**Results for crystals of space group Cc: band gaps**

The following table covers 8 crystals of space group Cc. It shows their calculated band gaps, obtained with MS2 in GPAW. The crystal structures were relaxed beforehand with r2SCAN, a different method from the one used for these values. The mean atomic mass is not a calculated result. It follows directly from the formula of each crystal.

| crystal | mean atomic mass (u) | band gap (eV) |
|---|---|---|
| Mg2GeSnO6 | 34 | 2.48 |
| BaHfGe2Cl | 99 | 0.00 |
| AlGa2As3 | 65 | 1.39 |
| Mg2HfGeO6 | 40 | 3.55 |
| AlGa2P3 | 43 | 1.98 |
| Mg2SiGeO6 | 25 | 4.07 |
| Zn4Se3S | 66 | 1.78 |
| Mg2TiGeO6 | 27 | 4.04 |

Mg2SiGeO6 has the largest band gap in the table, 4.07 eV. At the other end, BaHfGe2Cl has the smallest band gap, 0.00 eV. The mean atomic mass and the band gap tend to move in opposite directions. A crystal with a higher mean atomic mass usually has a smaller band gap.

The tendency does not hold everywhere. Take Mg2HfGeO6 and Mg2GeSnO6. The mean atomic mass of Mg2HfGeO6 is 40 u and that of Mg2GeSnO6 is 34 u, so Mg2HfGeO6 has the higher mean atomic mass. Even so, the band gap of Mg2HfGeO6 is larger than that of Mg2GeSnO6, 3.55 eV compared with 2.48 eV. Of the crystals in the table, 4 contain oxygen. These have a mean band gap of 3.54 eV. The other crystals have a mean of 1.29 eV.